**Ionisation energy and band gap across films with (100) faces**

For 18 films with (100) faces, PBEsol calculations in Quantum ESPRESSO yield the ionisation energy and band gap shown in the table.

\begin{tabular}{lrrrr}
\hline
crystal & crystal structure & film & ionisation energy (eV) & band gap (eV) \\
\hline
GeO2(100) & P4\_12\_12 & 10.0 Å & 8.28 & 3.228 \\
ZrTiO4(100) & C2/m & 15.2 Å & 6.04 & 1.963 \\
CsPbBr3(100) & I4/mcm & 12.2 Å & 5.84 & 2.198 \\
GaAl3N4(100) & Pmn2\_1 & 7.8 Å & 5.76 & 2.473 \\
HfO2(100) & P4\_2/nmc & 10.7 Å & 5.71 & 3.786 \\
MgZn2O3(100) & C2 & 4.8 Å & 5.51 & 1.906 \\
Al3Ga2As3P2(100) & Imm2 & 4.0 Å & 5.45 & 1.737 \\
Y2O3(100) & C2/m & 18.2 Å & 5.24 & 3.659 \\
InAlN2(100) & Pmn2\_1 & 4.9 Å & 5.23 & 0.759 \\
Ga3AsP2(100) & Cmc2\_1 & 17.5 Å & 5.12 & 1.180 \\
Al5SbAs4(100) & I-4m2 & 8.2 Å & 5.01 & 0.688 \\
ZnSn2O3(100) & C2/m & 13.3 Å & 4.81 & 1.745 \\
SnPb4Se5(100) & I4/mmm & 4.3 Å & 4.67 & 1.309 \\
Al2Ga2In2Sb3As3(100) & – & 8 Å, Sb at the surface & 4.35 & 0.309 \\
Mg4ZnO5(100) & C2/m & 12.9 Å & 4.31 & 0.252 \\
Ge2Sn(100) & C2/m & 12.6 Å, H-capped & 4.27 & 0.161 \\
Si5C(100) & I-4m2 & 5.4 Å, H-capped & 4.10 & 0.199 \\
KH2N(100) & P4\_2/ncm & 5.0 Å & 3.46 & 2.036 \\
\hline
\end{tabular}

- At 8.28 eV, the ionisation energy of GeO2(100) is the highest in the set. KH2N(100) has the lowest, 3.46 eV.
- The band gap and the ionisation energy mostly increase together across the table.
- One exception is KH2N(100) compared with InAlN2(100). Its band gap is larger (2.036 eV against 0.759 eV), while its ionisation energy is lower (3.46 eV against 5.23 eV).